## Calculated elastic constant C44 and band gap in crystals of two elements

Calculations with rev-vdW-DF2 in VASP gave elastic constant C44 and band gap for 19 crystals of two elements. The table collects the results.

```
crystal	C44 (GPa)	band gap (eV)
PbS (rock salt)	19.25	0.4
GeSe2 (CdI2 type)	9.23	0.0
PbTe (rock salt)	13.77	0.8
AlIr (CsCl type)	129.39	0.0
HfS2 (CdI2 type)	11.39	0.9
CO (P2_13)	2.45	5.8
CoGe (P2_13)	86.54	0.0
VS2 (CdI2 type)	19.74	0.0
WO2 (R3m)	12.33	1.0
TiN (rock salt)	166.28	0.0
PtS2 (CdI2 type)	36.34	0.2
PtSe2 (CdI2 type)	36.41	0.0
SI2 (rutile)	0.31	0.8
SiS2 (P4_2/nmc)	12.91	1.5
RuSi (CsCl type)	73.86	0.0
HS (P4_12_12)	9.45	3.3
SnO (P4/nmm)	27.45	0.2
ScN (rock salt)	167.72	0.0
LiGa3 (Cu3Au type)	15.51	0.0
```

At 167.72 GPa, ScN has the highest elastic constant C44 in the table. At the other end stands SI2, with 0.31 GPa. Where the band gap is larger, the elastic constant C44 is usually lower. Compare PbS with GeSe2. The band gap of PbS is larger: 0.4 eV against 0.0 eV. The elastic constant C44 of PbS is higher: 19.25 GPa against 9.23 GPa. Another departure from the tendency involves PtS2 and LiGa3. Of the two, PtS2 has the larger band gap (0.2 eV versus 0.0 eV). Its elastic constant C44 is higher, however, with 36.34 GPa versus 15.51 GPa for LiGa3.